Calculated defect formation energy and density of states near the Fermi level of selenium vacancies in crystals that contain selenium

Here are the calculated defect formation energy and density of states near the Fermi level of 17 selenium vacancies in crystals that contain selenium. Method: PBE+D3(BJ), run in VASP.

| crystal | crystal structure | defect | defect formation energy (eV) | DOS within 0.4 eV of the Fermi level (states/eV per atom) |
|---|---|---|---|---|
| TiSn2Se6 | R-3 | Se vacancy, cell of 35 atoms | 0.70 | 0.379 |
| AuSe | C2/m | Se vacancy, cell of 35 atoms | 1.72 | 0.227 |
| Pt2Se3S | P-3m1 | Se vacancy (site 2 of 3), cell of 35 atoms | 1.83 | 0.257 |
| TiPtSe3S | P3m1 | Se vacancy (site 3 of 3), cell of 23 atoms | 1.84 | 0.388 |
| PtSeS | C2/m | Se vacancy, cell of 35 atoms | 1.99 | 0.244 |
| Pt3Se5S | P3m1 | Se vacancy (site 1 of 5), cell of 35 atoms | 2.03 | 0.275 |
| NbVSe4 | P-6m2 | Se vacancy (next to 3 V), cell of 23 atoms | 2.06 | 0.630 |
| TaVW2Se8 | Pmm2 | Se vacancy (site 1 of 4), cell of 23 atoms | 2.08 | 0.245 |
| NbWSe2S2 | P3m1 | Se vacancy (next to 3 Nb), cell of 23 atoms | 2.34 | 0.266 |
| TaSeS | P3m1 | Se vacancy (site 4 of 4), cell of 35 atoms | 2.50 | 0.582 |
| Ti2TaSnSe8 | P2/m | Se vacancy (site 3 of 4), cell of 23 atoms | 2.77 | 0.526 |
| VWSe2S2 | P3m1 | Se vacancy (next to 3 W), cell of 23 atoms | 2.92 | 0.328 |
| ReWMo2Se8 | Pmm2 | Se vacancy (next to 1 Mo and 2 W), cell of 23 atoms | 3.14 | 0.296 |
| NbW3Se4S4 | P3m1 | Se vacancy (site 3 of 4), cell of 35 atoms | 3.17 | 0.219 |
| NbMo3Se8 | Pmm2 | Se vacancy (site 3 of 4), cell of 23 atoms | 3.30 | 0.383 |
| Hf2TeSe3 | P3m1 | Se vacancy (site 3 of 3), cell of 23 atoms | 4.03 | 0.374 |
| HfTeSe | P3m1 | Se vacancy (site 3 of 3), cell of 35 atoms | 4.14 | 0.346 |

The Se vacancy in HfTeSe has the highest defect formation energy, at 4.14 eV. The Se vacancy in TiSn2Se6 has the lowest defect formation energy, at 0.70 eV. The density of states near the Fermi level and the defect formation energy show no clear relation in this table. Of the crystals, 3 contain titanium. Their mean defect formation energy is 1.77 eV, against 2.66 eV for the others. All defects are neutral, and their energies refer to exchange of atoms with the pure elements.